Crystals that contain bismuth: density and volume per atom

This table collects calculated density and volume per atom for 11 crystals that contain bismuth, obtained with SevenNet-l3i5 as implemented in SevenNet 0.13.0. Unlike the other columns, the mean atomic mass follows from the formula alone and was not calculated.

```
crystal	mean atomic mass (u)	density (g/cm³)	volume per atom (Å³)
CuBi (NiAs type)	136	10.358	21.844
Ga2BiP (R3m)	95	6.008	26.216
CaFePbBiO6 (F-43m)	61	7.324	13.788
KBiO3 (cubic perovskite)	59	6.256	15.716
MnFeBi2O6 (R3)	62	8.003	12.963
LaTi2BiO6 (Cm)	54	7.022	12.761
KNaNbBiO6 (Pmmm)	46	5.445	14.028
Bi2SCl2O (P-4m2)	89	6.622	22.439
GaIn2Bi2P (I-4m2)	125	6.254	33.112
Li2BiSbO4 (Pmma)	51	6.166	13.755
Bi3AsO7 (P-1)	74	8.415	14.599
```

Of all entries, GaIn2Bi2P has the largest volume per atom (33.112 Å³) and LaTi2BiO6 the smallest (12.761 Å³). In general, a higher mean atomic mass goes with a larger volume per atom in this table, though not in every case. This does not hold for MnFeBi2O6 and KNaNbBiO6. The mean atomic mass of MnFeBi2O6 is higher (62 u against 46 u), while its volume per atom is smaller (12.963 Å³ against 14.028 Å³). Taking only the 8 crystals that contain oxygen, the mean volume per atom comes to 15.006 Å³. The remaining crystals give 27.057 Å³. A calculated result does not mean that a crystal can be made. Some entries here exist only on paper.